We calculated the maximum shift of a host atom and density of states near the Fermi level of 13 point defects in crystals that contain aluminium. The method was PBEsol, and the runs were done in VASP 6.6.1.

| crystal | crystal structure | defect | max. shift of a host atom (Å) | DOS within 0.4 eV of the Fermi level (states/eV per atom) |
|---|---|---|---|---|
| Al2CoAg | P4/mmm | Co-on-Ag antisite, −2.4% biaxial strain in the (001) plane, cell of 32 atoms | 0.08 | 0.45 |
| BaAl9Fe2 | P6/mmm | O interstitial, cell of 25 atoms | 0.25 | 0.47 |
| AlFeCo2 | Heusler | Co-on-Al antisite, cell of 32 atoms | 0.02 | 0.54 |
| Sc2Ta2Al3 | P6/mmm | Al-on-Sc antisite, cell of 28 atoms | 0.06 | 0.55 |
| TiAl4Cu | Cmmm | Al vacancy (site 3 of 5), cell of 23 atoms | 0.21 | 0.44 |
| AlMoB | Cmcm | Mo vacancy, cell of 29 atoms | 0.19 | 0.29 |
| AlNi | CsCl type | Ni-on-Al antisite, cell of 32 atoms | 0.06 | 0.47 |
| Al2CoNi | Pmma | Co-on-Ni antisite, cell of 32 atoms | 0.02 | 0.56 |
| Al5Mo | P6_322 | Al-on-Mo antisite, cell of 48 atoms | 0.09 | 0.28 |
| La3Al11 | Immm | Al vacancy (12-fold site), cell of 27 atoms | 0.14 | 0.35 |
| CaAl2 | cubic Laves | Al vacancy, cell of 23 atoms | 0.05 | 0.50 |
| TiAl2 | Cmmm | Al vacancy (site 1 of 3), cell of 35 atoms | 0.08 | 0.56 |
| Al5Ni | P2/m | Ni-on-Al antisite (next to 10 Al and 2 Ni), cell of 36 atoms | 0.53 | 0.38 |

Now split the table. 3 crystals contain cobalt. Their mean density of states near the Fermi level is 0.52 states/eV per atom. The others average 0.43 states/eV per atom. The maximum shift of a host atom and the density of states near the Fermi level tend to go opposite ways. A larger maximum shift of a host atom usually comes with a lower density of states near the Fermi level. There can be exceptions. Compare the O interstitial in BaAl9Fe2 with the Al-on-Mo antisite in Al5Mo. The maximum shift of a host atom is 0.25 Å for the O interstitial in BaAl9Fe2 and 0.09 Å for the Al-on-Mo antisite in Al5Mo. The density of states near the Fermi level is 0.47 states/eV per atom for the O interstitial in BaAl9Fe2 and 0.28 states/eV per atom for the Al-on-Mo antisite in Al5Mo. So here the trend breaks, since the density of states near the Fermi level of the O interstitial in BaAl9Fe2 is higher.